# Calculated ionisation energy, electron affinity and band gap of films with (100) faces

For 9 films with (100) faces, we collect here the ionisation energy, electron affinity and band gap as calculated with PW91 using VASP. The geometries were taken from an earlier relaxation carried out with PBEsol.

```json
[
  {"crystal": "GaIn2As3(100)", "crystal structure": "I-4m2", "film": "6.3 Å", "ionisation energy (eV)": 4.88, "electron affinity (eV)": 4.625, "band gap (eV)": 0.3},
  {"crystal": "Sc2AlN3(100)", "crystal structure": "Cmc2_1", "film": "5.3 Å", "ionisation energy (eV)": 2.89, "electron affinity (eV)": 2.077, "band gap (eV)": 0.8},
  {"crystal": "In3SbP2(100)", "crystal structure": "I-4m2", "film": "8.6 Å", "ionisation energy (eV)": 4.72, "electron affinity (eV)": 4.005, "band gap (eV)": 0.7},
  {"crystal": "HfTiO4(100)", "crystal structure": "I-4m2", "film": "3.9 Å", "ionisation energy (eV)": 7.25, "electron affinity (eV)": 3.571, "band gap (eV)": 3.7},
  {"crystal": "TiO2(100)", "crystal structure": "rutile", "film": "6.9 Å", "ionisation energy (eV)": 7.86, "electron affinity (eV)": 5.727, "band gap (eV)": 2.1},
  {"crystal": "LiAlBr4(100)", "crystal structure": "Cmmm", "film": "12.6 Å", "ionisation energy (eV)": 6.19, "electron affinity (eV)": 5.624, "band gap (eV)": 0.6},
  {"crystal": "MgHg2SeS2(100)", "crystal structure": "I-4m2", "film": "8.4 Å", "ionisation energy (eV)": 5.67, "electron affinity (eV)": 4.595, "band gap (eV)": 1.1},
  {"crystal": "Sc2O3(100)", "crystal structure": "C2/m", "film": "16.9 Å", "ionisation energy (eV)": 6.58, "electron affinity (eV)": 2.781, "band gap (eV)": 3.8},
  {"crystal": "SiO2(100)", "crystal structure": "P4_12_12", "film": "5.0 Å", "ionisation energy (eV)": 8.65, "electron affinity (eV)": 2.983, "band gap (eV)": 5.7}
]
```

Broadly, crystals with a larger band gap also tend to have a higher ionisation energy. Sc2AlN3(100) does not fit this tendency: its band gap is larger than that of GaIn2As3(100) (0.8 eV against 0.3 eV), yet its ionisation energy is lower (2.89 eV against 4.88 eV). Taken as a group, the 4 crystals that contain oxygen show a mean band gap of 3.8 eV. For the remaining crystals the mean is 0.7 eV. Among these crystals, SiO2(100) has the largest band gap at 5.7 eV, while GaIn2As3(100) has the smallest at 0.3 eV.